Listed below are 8 crystals of three elements together with their Fermi velocities. These quantities were computed with LDA, and the calculations were run in ABINIT. The atomic positions and cell shapes were taken from earlier relaxations carried out with PBEsol. The column for mean atomic mass is derived from the composition of each crystal rather than from the calculations.

```
crystal     structure  mean atomic mass (u)  mean Fermi velocity (×10⁵ m/s)
AgInTe2          R-3m                119.47                             6.9
ZnNiAu2        P4/mmm                129.50                             5.3
VWN2            P-3m1                 65.70                             5.0
W2SiC           P-6m2                101.94                             4.9
CoRuSi2        P4/mmm                 54.04                             3.9
TaVN2           P-3m1                 64.98                             2.9
CoNiSi   half-Heusler                 48.57                             2.1
AlCuO2            R3m                 30.63                             1.2
```

The Fermi velocity ranges from 1.2 ×10⁵ m/s for AlCuO2 to 6.9 ×10⁵ m/s for AgInTe2. The Fermi velocity and the mean atomic mass vary largely in the same direction: a higher Fermi velocity usually coincides with a higher mean atomic mass. A counterexample is provided by AgInTe2 and ZnNiAu2. With a Fermi velocity of 6.9 ×10⁵ m/s, AgInTe2 exceeds the 5.3 ×10⁵ m/s of ZnNiAu2 in this respect, yet its mean atomic mass is lower: 119.47 u, as opposed to 129.50 u for ZnNiAu2.